The following table gives the density and mean nearest-neighbour distance for 15 crystals of space group Pm. These values come from PBE calculations carried out in VASP 6.6.1. The mean atomic mass is not a calculated result but follows directly from the chemical formula.

<table>
<tr><th>crystal</th><th>density (g/cm³)</th><th>mean nearest-neighbour distance (Å)</th><th>mean atomic mass (u)</th></tr>
<tr><td>Sc5Al3N8</td><td>4.2</td><td>2.14</td><td>26.11</td></tr>
<tr><td>Si4GeC3</td><td>3.5</td><td>1.86</td><td>27.63</td></tr>
<tr><td>Mg6ZnCd3O10</td><td>5.4</td><td>2.16</td><td>35.42</td></tr>
<tr><td>Ti3NiSi4</td><td>4.6</td><td>2.44</td><td>39.33</td></tr>
<tr><td>LiZnAl4Fe2Ni4</td><td>6.1</td><td>2.47</td><td>43.89</td></tr>
<tr><td>Al4Sb2AsP</td><td>3.7</td><td>2.49</td><td>57.17</td></tr>
<tr><td>ZrSi3Ge4</td><td>4.9</td><td>2.46</td><td>58.25</td></tr>
<tr><td>AlGaIn2As3N</td><td>5.2</td><td>2.27</td><td>70.64</td></tr>
<tr><td>Ta3VMo2C6</td><td>11.1</td><td>2.15</td><td>71.48</td></tr>
<tr><td>CoPd2PtSi4</td><td>8.4</td><td>2.37</td><td>72.40</td></tr>
<tr><td>Si3Ge4Pb</td><td>4.9</td><td>2.47</td><td>72.75</td></tr>
<tr><td>GeSnPb2Cl8</td><td>4.1</td><td>2.70</td><td>74.11</td></tr>
<tr><td>Ga4Sb2AsP</td><td>5.0</td><td>2.49</td><td>78.54</td></tr>
<tr><td>AlIn5SbAs4P</td><td>5.0</td><td>2.62</td><td>87.79</td></tr>
<tr><td>ScBiSb2Te3Se3</td><td>5.8</td><td>2.84</td><td>111.72</td></tr>
</table>

The mean nearest-neighbour distance spans from 1.86 Å for Si4GeC3 to 2.84 Å for ScBiSb2Te3Se3. Crystals with a higher mean atomic mass tend to have a larger mean nearest-neighbour distance as well. Compared with Ti3NiSi4, Ta3VMo2C6 has a higher mean atomic mass (71.48 u against 39.33 u) but a smaller mean nearest-neighbour distance (2.15 Å against 2.44 Å), contrary to the trend. A second exception is found for CoPd2PtSi4 and Al4Sb2AsP. CoPd2PtSi4 has the higher mean atomic mass of the two (72.40 u against 57.17 u), yet its mean nearest-neighbour distance is smaller than that of Al4Sb2AsP (2.37 Å against 2.49 Å).